**Point defects in crystals that contain scandium: density of states near the Fermi level and distance to the site's neighbours**

The table lists the density of states near the Fermi level and distance to the site's neighbours of 13 point defects in crystals that contain scandium, all calculated with r2SCAN in VASP.

```
crystal,crystal structure,defect,DOS within 0.4 eV of the Fermi level (states/eV per atom),mean distance to neighbours (Å)
ScH2,fluorite,3.12% O,0.23,2.0631
Mg2Sc,P6_3/mmc,25% Al,0.87,3.0819
ScAl,CsCl type,"In-doped, cell of 32 atoms",0.47,2.9707
ScTaC2,Pmmn,12.5% B,0.21,2.3186
ScOs2,P6_3/mmc,"Mg-doped, cell of 36 atoms",0.84,3.0624
YSc2N3,P-3m1,"O-doped, cell of 36 atoms",0.07,2.3393
ScNi2,cubic Laves,"Ag-doped, cell of 24 atoms",0.75,2.5246
ScB2,P6/mmm,"Ga-doped, cell of 24 atoms",0.29,2.0105
ScTaN2,P6_3/mmc,"P-doped, cell of 32 atoms",0.04,2.3586
LiSc2Pt,Heusler,"Y-doped, cell of 32 atoms",0.59,2.9327
Sc9ZrIn2,P4/mmm,11.1% Hf,1.22,3.1668
Sc3TiN4,Pm-3m,16.7% Cd,0.17,2.3313
Sc6FeSb2,P-62m,"Ge-doped, cell of 27 atoms",0.87,2.9423
```

At 3.1668 Å, the distance to the site's neighbours of Sc9ZrIn2 with 11.1% Hf is the largest in the set. That of Ga-doped ScB2, 2.0105 Å, is the smallest. Crystals with a higher density of states near the Fermi level mostly have a larger distance to the site's neighbours as well. With a density of states near the Fermi level of 0.29 states/eV per atom, Ga-doped ScB2 exceeds P-doped ScTaN2 (0.04 states/eV per atom) in this respect, yet the distance to the site's neighbours of Ga-doped ScB2, 2.0105 Å, is smaller than that of P-doped ScTaN2, 2.3586 Å. Also at odds with the tendency are ScH2 with 3.12% O and O-doped YSc2N3. With 0.23 states/eV per atom against 0.07 states/eV per atom, ScH2 with 3.12% O has the higher density of states near the Fermi level, while its distance to the site's neighbours is smaller (2.0631 Å compared with 2.3393 Å for O-doped YSc2N3). Averaged over the 3 crystals that contain nitrogen, the distance to the site's neighbours comes to 2.3431 Å. For the others the mean is 2.7074 Å.